# Crystals of space group Cmmm: calculated formation energy, density of states near the Fermi level and volume per atom

The table lists the formation energy, density of states near the Fermi level and volume per atom of 9 crystals of space group Cmmm, calculated with revTPSS in VASP 6.6.1.

| crystal | formation energy (eV/atom) | DOS within 0.2 eV of the Fermi level (states/eV per atom) | volume per atom (Å³) |
|---|---|---|---|
| PtIr | 0.2306 | 1.16 | 14.810 |
| AlMo | -0.1279 | 0.55 | 15.058 |
| AlW | 0.0161 | 0.44 | 15.126 |
| TaW4Mo3 | -0.0330 | 0.45 | 15.762 |
| Ti3TaW4 | 0.0101 | 1.13 | 15.947 |
| TaAl | -0.2205 | 0.37 | 16.390 |
| NbAl | -0.3018 | 0.44 | 16.520 |
| TaNb3W4 | -0.0207 | 0.67 | 16.559 |
| CaGe2 | -0.4679 | 0.40 | 22.930 |

A higher density of states near the Fermi level is, in most cases, accompanied by a higher formation energy. The trend does not hold for AlMo and AlW. Although the density of states near the Fermi level of AlMo is higher (0.55 states/eV per atom compared with 0.44 states/eV per atom), its formation energy is lower, at -0.1279 eV/atom against 0.0161 eV/atom. Values of the formation energy lie between -0.4679 eV/atom, for CaGe2, and 0.2306 eV/atom, for PtIr.